Calculations with PET-OMat-S in UPET 0.3.1 gave the distance to the site's neighbours and change in volume per atom of 15 point defects in crystals that contain gallium. The table below shows the results.

| crystal | crystal structure | defect | mean distance to neighbours (Å) | change in volume (%) |
|---|---|---|---|---|
| Ga3InP4 | R3m | Sb-doped, cell of 32 atoms | 2.59 | 2.4 |
| Li3Ga2 | R-3m | Cu-doped, cell of 35 atoms | 2.83 | -0.6 |
| Al3Ga2P5 | R3m | 16.7% Si | 2.30 | -0.8 |
| Ga3In2Sb5 | R3m | Ge-doped, cell of 30 atoms | 2.72 | -0.8 |
| Al2Ga4As3N3 | P3m1 | In-doped, cell of 36 atoms | 2.31 | 1.4 |
| GaSb | R3m | Hg-doped, −1.5% biaxial strain in the (111) plane, cell of 32 atoms | 2.77 | 0.5 |
| Al2GaN3 | P3m1 | 25% Mg | 2.06 | 4.1 |
| Al2GaSb3 | P3m1 | Si-doped, cell of 36 atoms | 2.65 | -0.1 |
| YGa3N4 | P3m1 | 25% Ge | 2.92 | 12.2 |
| GaF3 | R-3c | 4.17% S | 2.27 | 4.1 |
| Al2Ga3N5 | Cm | Si-doped, cell of 30 atoms | 1.80 | -1.1 |
| Ga6AsP5 | Pm | 16.7% Ge | 2.42 | 1.4 |
| Al5GaAs3P3 | P3m1 | Zn-doped, cell of 48 atoms | 2.42 | 0.0 |
| Al5GaAs6 | Pmm2 | 10% Mg | 2.60 | 1.4 |
| Ta3Nb3Ga4 | Amm2 | 12.5% Sn | 2.78 | 2.3 |

The smallest change in volume per atom is found for Si-doped Al2Ga3N5, with -1.1 %. The largest is found for YGa3N4 with 25% Ge, with 12.2 %. These crystals show no clear trend in the change in volume per atom with the distance to the site's neighbours.